## Computed values of gap between filled and empty levels and maximum atomic spin moment for point defects in crystals that contain fluorine

The table below lists the gap between filled and empty levels and maximum atomic spin moment of 8 point defects in crystals that contain fluorine, all calculated with PBE in Quantum ESPRESSO 7.5.

```
crystal   crystal structure                                                                    defect  gap between filled and empty levels (eV)  max. spin moment of an atom (μB)
CsF               rock salt                                              Cs vacancy, cell of 31 atoms                                      0.00                              0.08
YAgF4                  R-3m                                              Ag vacancy, cell of 23 atoms                                      0.03                              0.22
CaF2                 I4/mmm  Cu interstitial, +1% biaxial strain in the (001) plane, cell of 25 atoms                                      0.31                              0.26
MgSbF5               P2_1/c                                                Ag-doped, cell of 28 atoms                                      0.36                              0.50
MgZnF4              P-42_1m                                                Sb-doped, cell of 24 atoms                                      0.36                              0.16
CsCdF3                 R-3m                             25% Au, +3% biaxial strain in the (111) plane                                      0.57                              0.53
KAuF4                I4/mcm                                               F vacancy, cell of 23 atoms                                      0.80                              0.37
Rb2KCrF6              Fm-3m                                                In-doped, cell of 40 atoms                                      2.38                              2.39
```

The gap between filled and empty levels follows the maximum atomic spin moment fairly well here. In most pairs of crystals, the one with the larger maximum atomic spin moment also has the larger gap between filled and empty levels. The Cu interstitial in CaF2 and Sb-doped MgZnF4 are an example that does not fit. Although the maximum atomic spin moment of the Cu interstitial in CaF2 is larger (0.26 μB, versus 0.16 μB for Sb-doped MgZnF4), its gap between filled and empty levels is smaller (0.31 eV, versus 0.36 eV).